For 9 crystals that contain tin, the table gives densities of states near the Fermi level as calculated with PBE+D3 in GPAW 26.7.0. These calculations use structures previously relaxed with PBEsol. The mean atomic mass follows directly from each formula.

| crystal | structure | DOS within 0.2 eV of the Fermi level (states/eV per atom) | mean atomic mass (u) |
|---|---|---|---|
| CeHgSn | P6_3mc | 2.7 | 153 |
| CeAuSn | P6_3mc | 2.4 | 152 |
| Cd4Sn3Pb | I-42m | 0.6 | 127 |
| In5Sn | C2/m | 0.5 | 115 |
| Cu2Ag3AuSn2 | Pm | 0.3 | 111 |
| Cd2SnTeSe2 | P-3m1 | 0.1 | 105 |
| SnPbNCl | R3m | 0.2 | 94 |
| SnGeSiC | P3m1 | 0.1 | 58 |
| Si3Ge2SnC2 | Amm2 | 0.2 | 47 |

In most cases, the crystals with the higher mean atomic mass also have the higher density of states near the Fermi level. Cd2SnTeSe2 and Si3Ge2SnC2 run against this: Cd2SnTeSe2 has the higher mean atomic mass (105 u against 47 u), yet its density of states near the Fermi level is lower (0.1 states/eV per atom against 0.2 states/eV per atom).